For 13 crystals of three elements, band gaps were computed. The method was rSCAN, and the program was GPAW. The table shows the results. The crystal structures were relaxed beforehand with PBE, a different method. Unlike the other values, the mean atomic mass is fixed by the formula.

| crystal | structure | band gap (eV) | mean atomic mass (u) |
|---|---|---|---|
| Si3Ge4Pb | P3m1 | 0.000 | 72.7 |
| AlTlBi2 | P4/mmm | 0.000 | 162.3 |
| Ni6Si2B | P-62m | 0.000 | 46.6 |
| BaYAs | I4/mmm | 0.000 | 100.4 |
| La2AlCu | P4/mmm | 0.000 | 92.1 |
| Ga3SbAs2 | Imm2 | 0.207 | 80.1 |
| ZrSi3Ge4 | P3m1 | 0.256 | 58.2 |
| Ba3WS6 | Fm-3m | 0.278 | 78.8 |
| W3MoO12 | Pmmm | 0.633 | 52.5 |
| MgCdO2 | P3m1 | 1.198 | 42.2 |
| Al5BP6 | Cm | 1.315 | 27.6 |
| Cs3KCl4 | Pm-3m | 5.212 | 72.5 |
| YHO2 | Pmn2_1 | 5.348 | 30.5 |

Crystals with a larger band gap mostly have a lower mean atomic mass. Ba3WS6 does not follow this. Its band gap is larger than that of Ni6Si2B, 0.278 eV against 0.000 eV. Yet its mean atomic mass is higher: 78.8 u against 46.6 u. The crystals that contain oxygen number 3. Their band gap is 2.393 eV on average, against 0.727 eV for the others.